**Calculated densities of states near the Fermi level of crystals that contain titanium**

For 15 crystals that contain titanium, the table gives densities of states near the Fermi level. The values come from r2SCAN calculations run in GPAW 26.7.0. The structures used here had earlier been relaxed with LDA. Unlike the other columns, the mean atomic mass needs no calculation beyond the formula.

\begin{tabular}{lrr}
\hline
crystal & DOS within 0.2 eV of the Fermi level (states/eV per atom) & mean atomic mass (u) \\
\hline
TiMo (CsCl type) & 1.570 & 71.9 \\
TiAlMo2 (Heusler) & 1.394 & 66.7 \\
TiAlW2 (Heusler) & 1.393 & 110.6 \\
Ti3Hg (Cu3Au type) & 1.128 & 86.0 \\
TiAlRu2 (Heusler) & 0.833 & 69.2 \\
TiAlNi2 (Heusler) & 0.791 & 48.1 \\
La2TiBiO6 (Fm-3m) & 0.697 & 63.1 \\
YTi2Ga4 (I4/mmm) & 0.658 & 66.2 \\
TiNbC2 (P6\_3mc) & 0.436 & 41.2 \\
TiNbGa2 (Pmmm) & 0.434 & 70.1 \\
TiNiCu (I4mm) & 0.404 & 56.7 \\
TiSiGe (C2/c) & 0.329 & 49.5 \\
HfTiSi2 (P2\_1/m) & 0.234 & 70.6 \\
TiRu (CsCl type) & 0.228 & 74.5 \\
ZrTiSe4 (I-4m2) & 0.159 & 75.8 \\
\hline
\end{tabular}

The highest density of states near the Fermi level in the table belongs to TiMo, at 1.570 states/eV per atom, and the lowest to ZrTiSe4, at 0.159 states/eV per atom. Sorting the table by density of states near the Fermi level leaves the mean atomic mass without any clear pattern. The mean density of states near the Fermi level is 1.103 states/eV per atom among the 4 crystals that contain aluminium and 0.571 states/eV per atom among the others.